**Crystals that contain nickel: densities of states near the Fermi level**

Using FLEUR at the LDA (VWN) level, we obtain the densities of states near the Fermi level for 11 crystals that contain nickel. The table below summarizes them. The crystal structures used here come from an earlier relaxation with PBEsol. We derive the mean atomic mass from the formula alone, not from the calculations.

| crystal | structure | DOS within 0.2 eV of the Fermi level (states/eV per atom) | mean atomic mass (u) |
|---|---|---|---|
| Ni2PdPtGe4 | Pm | 0.286 | 88.7 |
| NiRu2 | P6_3/mmc | 1.119 | 86.9 |
| Zr6ZnNi | Pm-3 | 1.297 | 83.9 |
| Ni2CuSn | Ama2 | 0.580 | 74.9 |
| Al3NiPt | P3m1 | 0.207 | 66.9 |
| NiPd2RuSi4 | Pm | 0.264 | 60.6 |
| Fe3Ni2 | Fmmm | 1.155 | 57.0 |
| Al4NiCu2Ag | Pmmm | 0.229 | 50.2 |
| Ni4N | Pm-3m | 1.581 | 49.8 |
| NiSi | P2_13 | 0.327 | 43.4 |
| NiSi | Pnma | 0.256 | 43.4 |

Ni4N shows the highest density of states near the Fermi level in the table (1.581 states/eV per atom), while Al3NiPt shows the lowest (0.207 states/eV per atom). The density of states near the Fermi level does not follow the mean atomic mass in any evident way here. The mean atomic mass hardly separates Al4NiCu2Ag from Ni4N (50.2 u against 49.8 u), but the density of states near the Fermi level does: 0.229 states/eV per atom for Al4NiCu2Ag, 1.581 states/eV per atom for Ni4N.

These calculations leave open whether each of the crystals can actually be made, and some are known only on paper.